**Calculated density, volume per atom and band gap for crystals that contain selenium**

For 14 crystals that contain selenium, density, volume per atom and band gap as calculated with PBE+D3(BJ) using Quantum ESPRESSO. Mean atomic mass: from the formula, not from the calculations.

```json
[
  {"crystal": "ZnSe2", "structure": "P6_3/mmc", "mean atomic mass (u)": 74.4, "density (g/cm³)": 6.136, "volume per atom (Å³)": 20.15, "band gap (eV)": 0.000},
  {"crystal": "ZnSe", "structure": "P6_222", "mean atomic mass (u)": 72.2, "density (g/cm³)": 5.886, "volume per atom (Å³)": 20.36, "band gap (eV)": 0.681},
  {"crystal": "GaCuSe2", "structure": "I-42d", "mean atomic mass (u)": 72.8, "density (g/cm³)": 5.580, "volume per atom (Å³)": 21.66, "band gap (eV)": 0.164},
  {"crystal": "MgZnSe2", "structure": "Pmc2_1", "mean atomic mass (u)": 61.9, "density (g/cm³)": 4.252, "volume per atom (Å³)": 24.18, "band gap (eV)": 1.954},
  {"crystal": "ZnCdSe2", "structure": "R3m", "mean atomic mass (u)": 83.9, "density (g/cm³)": 5.490, "volume per atom (Å³)": 25.39, "band gap (eV)": 0.687},
  {"crystal": "Cd2SeS", "structure": "P-4m2", "mean atomic mass (u)": 84.0, "density (g/cm³)": 5.191, "volume per atom (Å³)": 26.86, "band gap (eV)": 0.754},
  {"crystal": "TeSe", "structure": "P2", "mean atomic mass (u)": 103.3, "density (g/cm³)": 6.112, "volume per atom (Å³)": 28.06, "band gap (eV)": 0.000},
  {"crystal": "Cd4TeSeS2", "structure": "I-42m", "mean atomic mass (u)": 90.0, "density (g/cm³)": 5.292, "volume per atom (Å³)": 28.25, "band gap (eV)": 0.644},
  {"crystal": "Bi2TeSeS", "structure": "R3m", "mean atomic mass (u)": 131.3, "density (g/cm³)": 7.605, "volume per atom (Å³)": 28.67, "band gap (eV)": 0.206},
  {"crystal": "GaInTeSe", "structure": "R3m", "mean atomic mass (u)": 97.8, "density (g/cm³)": 5.526, "volume per atom (Å³)": 29.38, "band gap (eV)": 0.291},
  {"crystal": "Bi2Te2Se", "structure": "R3m", "mean atomic mass (u)": 150.4, "density (g/cm³)": 7.895, "volume per atom (Å³)": 31.64, "band gap (eV)": 0.369},
  {"crystal": "RbMg2AsSe", "structure": "I-4m2", "mean atomic mass (u)": 57.6, "density (g/cm³)": 3.023, "volume per atom (Å³)": 31.64, "band gap (eV)": 0.595},
  {"crystal": "Hg2TeSe", "structure": "P-4m2", "mean atomic mass (u)": 151.9, "density (g/cm³)": 7.798, "volume per atom (Å³)": 32.36, "band gap (eV)": 0.000},
  {"crystal": "Ba2SeO", "structure": "P3m1", "mean atomic mass (u)": 92.4, "density (g/cm³)": 4.349, "volume per atom (Å³)": 35.28, "band gap (eV)": 1.935}
]
```

Density is highest for Bi2Te2Se (7.895 g/cm³) and lowest for RbMg2AsSe (3.023 g/cm³). On the whole, the higher the density, the smaller the band gap. For Bi2Te2Se the density is higher than for TeSe (7.895 g/cm³, 6.112 g/cm³), but the band gap is larger (0.369 eV, 0.000 eV). 6 crystals contain tellurium. Their mean density is 6.705 g/cm³, that of the others 4.988 g/cm³.